## Computed density of states near the Fermi level, surface energy and work function across films that contain cobalt

Calculated with PBE in Quantum ESPRESSO, the density of states near the Fermi level, surface energy and work function of 12 films that contain cobalt are collected in the table below.

\begin{tabular}{lrrrrr}
\hline
crystal & crystal structure & film & DOS within 0.2 eV of the Fermi level (states/eV per atom) & surface energy (J/m²) & work function (eV) \\
\hline
Fe4Co(001) & I4/mmm & 21.4 Å & 0.812 & 2.6 & 3.934 \\
Ta2Co(101) & I4/mcm & 3.9 Å & 1.302 & 2.8 & 4.135 \\
Al6Co(010) & Immm & 5.6 Å & 0.538 & 1.2 & 4.370 \\
CoGe(100) & C2/m & 11.6 Å & 0.744 & 1.7 & 4.471 \\
CoPdSiGe(110) & P4mm & 7.0 Å & 0.672 & 0.8 & 4.653 \\
Co3NiCu(010) & Imm2 & 7.1 Å & 1.140 & 2.2 & 4.682 \\
CoNiB(110) & Fmmm & 5.4 Å & 1.053 & 2.5 & 4.718 \\
AlGaCoRu(110) & P4mm & 8.4 Å & 1.001 & 1.9 & 4.778 \\
Co3NiSi4(100) & P2\_1 & 8.9 Å & 0.759 & 2.2 & 4.791 \\
Fe2Co(001) & Fmmm & 18.1 Å & 0.708 & 2.5 & 4.806 \\
Al3CoNiPt(110) & P4mm & 8.1 Å & 0.518 & 1.6 & 4.863 \\
CoNiSi4(100) & C2/m & 18.7 Å & 0.207 & 1.2 & 4.905 \\
\hline
\end{tabular}

At the top of the density of states near the Fermi level range sits Ta2Co(101) with 1.302 states/eV per atom. At the bottom is CoNiSi4(100) with 0.207 states/eV per atom. Crystals with a higher surface energy mostly have a higher density of states near the Fermi level as well, though not in every case. One exception: Fe2Co(001) has the higher surface energy (2.5 J/m² against 1.9 J/m² for AlGaCoRu(110)), yet its density of states near the Fermi level (0.708 states/eV per atom) is lower than that of AlGaCoRu(110) (1.001 states/eV per atom).